## A table of band gaps for crystals of space group R3 that contain oxygen

Here are the band gaps I calculated for 6 crystals of space group R3 that contain oxygen, using B3LYP as implemented in VASP 6.6.1. For the structures, I took the ones previously relaxed with PBEsol. The column with the mean atomic mass needs no calculation, as it is fixed by the formula.

| crystal | mean atomic mass (u) | band gap (eV) |
|---|---|---|
| Pt3TeO6 | 80.88 | 0.7 |
| AlGaIn2O6 | 42.23 | 4.2 |
| AlGa2InO6 | 37.72 | 4.8 |
| NaLiGeTeO6 | 32.62 | 5.0 |
| AlGa3O6 | 33.21 | 5.5 |
| Sc2AlGaO6 | 28.26 | 7.0 |

The band gap tends to move opposite to the mean atomic mass, in the sense that crystals whose mean atomic mass is higher mostly have a smaller band gap. Not every pair fits, though. AlGa3O6 has a mean atomic mass of 33.21 u and NaLiGeTeO6 one of 32.62 u, so AlGa3O6 is the one with the higher mean atomic mass, and still its band gap of 5.5 eV is larger than the 5.0 eV of NaLiGeTeO6. Sc2AlGaO6 comes out with the largest band gap in the table (7.0 eV), and Pt3TeO6 with the smallest band gap (0.7 eV).